Below are the gap between filled and empty levels and maximum atomic spin moment of 20 point defects in crystals that contain hafnium. The calculations used HSE06 as implemented in VASP 6.6.1. The geometries used here come from earlier relaxations with r2SCAN.

```
crystal     crystal structure                                      defect  gap between filled and empty levels (eV)  max. spin moment of an atom (μB)
HfSiO4               I4_1/amd                                      25% Al                                     0.000                              0.15
ZrHfO4                   Pban                  In-doped, cell of 24 atoms                                     0.000                              0.07
Zr3HfO8                 P-4m2                                     8.33% Y                                     0.000                              0.06
BaHfN2                 P4/nmm                  Si-doped, cell of 32 atoms                                     0.000                              0.22
HfTiO4               P2_12_12                  Ga-doped, cell of 24 atoms                                     0.000                              0.28
HfO2                   Pca2_1                                       25% Y                                     0.000                              0.33
SrHfO3                 I4/mcm                  Na-doped, cell of 30 atoms                                     0.000                              0.11
HfSi2SnO8               I-4m2                                      25% In                                     0.000                              0.12
ZrHfTi2O8                Imm2                                      25% Al                                     0.000                              0.23
Hf2Si3C5                  R3m                  Ta-doped, cell of 30 atoms                                     0.000                              0.18
Hf3N4                   I-43d                  Ir-doped, cell of 28 atoms                                     0.723                              0.54
ThHf2O6                 P-31m           Hf interstitial, cell of 28 atoms                                     0.906                              0.74
HfSn3S8                  R-3m  middle pair of P dopants, cell of 48 atoms                                     0.984                              0.31
HfTiAl4O10               Amm2           Ti interstitial, cell of 49 atoms                                     1.143                              0.86
HfVO4                  Pmn2_1          V-on-Hf antisite, cell of 24 atoms                                     1.302                              1.68
Hf2TiSiO8                Cmm2   O vacancy (site 3 of 4), cell of 23 atoms                                     2.124                              0.88
ZrHfSi2O8               P-4m2                                     12.5% N                                     2.152                              0.58
HfTi2GeO8                  P3                                     4.17% N                                     2.277                              0.57
ZrHf2TiO8                 I-4                  Nb-doped, cell of 24 atoms                                     2.310                              0.80
ZrHfGe2O8                P422                  Nb-doped, cell of 48 atoms                                     2.921                              0.88
```

Crystals with a larger gap between filled and empty levels mostly have a larger maximum atomic spin moment as well. HfTi2GeO8 with 4.17% N and the Ti interstitial in HfTiAl4O10 run counter to this tendency. The gap between filled and empty levels of HfTi2GeO8 with 4.17% N (2.277 eV) exceeds that of the Ti interstitial in HfTiAl4O10 (1.143 eV), whereas the maximum atomic spin moment of HfTi2GeO8 with 4.17% N (0.57 μB) is smaller than that of the Ti interstitial in HfTiAl4O10 (0.86 μB). Likewise, the maximum atomic spin moment of Nb-doped ZrHf2TiO8 is smaller than that of the V-on-Hf antisite in HfVO4 (0.80 μB against 1.68 μB), even though Nb-doped ZrHf2TiO8 has the larger gap between filled and empty levels, 2.310 eV against 1.302 eV. The maximum atomic spin moment ranges from 0.06 μB for Zr3HfO8 with 8.33% Y to 1.68 μB for the V-on-Hf antisite in HfVO4.